Calculated elastic constant C12, Young's modulus and elastic constant C11 of crystals of four elements

Calculations with r2SCAN+rVV10 in VASP gave the elastic constant C12, Young's modulus and elastic constant C11 of 9 crystals of four elements, which are collected in this table.

```
crystal            C12 (GPa)  Young's modulus (GPa)  C11 (GPa)
MgCdHgTe3 (P3m1)        33.0                     36         64
MgCdHgSe3 (P3m1)        42.9                     40         77
MgCdHgS3 (P3m1)         51.0                     45         90
PtSnSe2S2 (P3m1)        44.6                     62        153
ZrHfSeS3 (P3m1)         28.4                     63        142
WSnSe2S2 (P3m1)         36.8                     66        151
Y6AlGaC2 (Fm-3m)        32.0                    167        192
BaGaO2F (P4/mmm)       133.7                    223        260
BaSrTi2O6 (Fm-3m)      112.2                    303        342
```

The highest Young's modulus in the table, 303 GPa, was found for BaSrTi2O6. The lowest, 36 GPa, was found for MgCdHgTe3. Where the elastic constant C11 was higher, the Young's modulus was usually higher too. PtSnSe2S2 and ZrHfSeS3 went against this. With an elastic constant C11 of 153 GPa, PtSnSe2S2 exceeded ZrHfSeS3, at 142 GPa, yet the Young's modulus of PtSnSe2S2 was 62 GPa and thus lower than the 63 GPa of ZrHfSeS3.